The values in this table come from PBE calculations in Quantum ESPRESSO and cover the lattice parameter a, electronic permittivity, band gap and density of 6 crystals with the cubic perovskite structure that contain oxygen.

```
crystal	a (Å)	electronic relative permittivity	band gap (eV)	density (g/cm³)
PbTiO3	3.964	8.4	1.68	8.08
SrZrO3	4.175	4.6	3.33	5.20
BaZrO3	4.231	4.9	3.17	6.06
TaAgO3	3.995	6.5	1.73	8.77
PbZrO3	4.185	6.8	2.34	7.85
CaZrO3	4.133	4.6	3.32	4.22
```

In general, the electronic permittivity falls as the band gap rises, although not in every case. The tendency does not hold between PbZrO3 and TaAgO3: the band gap is 2.34 eV for PbZrO3 and 1.73 eV for TaAgO3, but the electronic permittivity is 6.8 for PbZrO3 and 6.5 for TaAgO3, so PbZrO3 has the higher electronic permittivity.

PBE usually gives volumes slightly larger than measured, and so densities slightly too low.